Calculated density of states near the Fermi level and work function for films with (100) faces

The following table covers 10 films with (100) faces. It shows their calculated density of states near the Fermi level and work function, obtained with PBEsol in VASP 6.6.1. These results rest on structures relaxed with PBE, which is another method than the one used here.

| crystal | crystal structure | film | DOS within 0.2 eV of the Fermi level (states/eV per atom) | work function (eV) |
|---|---|---|---|---|
| NiSi(100) | Pnma | 10.4 Å | 0.40 | 4.90 |
| Ge2Sn3(100) | P4/mbm | 12.0 Å | 0.45 | 4.17 |
| Nb3B2(100) | P4/mbm | 9.3 Å | 0.54 | 3.95 |
| Ta7Nb2B6(100) | – | 9 Å, Nb at the surface | 0.57 | 4.01 |
| Li2Mg(100) | Cmcm | 4.9 Å | 0.59 | 2.77 |
| CoAuGe2(100) | Pmn2_1 | 5.5 Å | 0.60 | 4.59 |
| TiTaSi2(100) | Cmmm | 10.7 Å | 0.66 | 4.16 |
| VNi2(100) | Immm | 6.3 Å | 1.25 | 4.48 |
| WMo(100) | – | 8 Å, Mo at the surface | 1.34 | 4.14 |
| PdIr2(100) | I4/mmm | 5.5 Å | 1.90 | 5.03 |

We find no clear trend connecting work function and density of states near the Fermi level for these crystals. For the work function, the two ends of the range are PdIr2(100) and Li2Mg(100). PdIr2(100) sits at the top with 5.03 eV, and Li2Mg(100) sits at the bottom with 2.77 eV. The work function alone does not fix the density of states near the Fermi level. Ge2Sn3(100) and WMo(100) have a similar work function, 4.17 eV and 4.14 eV, and still a clearly different density of states near the Fermi level, 0.45 states/eV per atom and 1.34 states/eV per atom.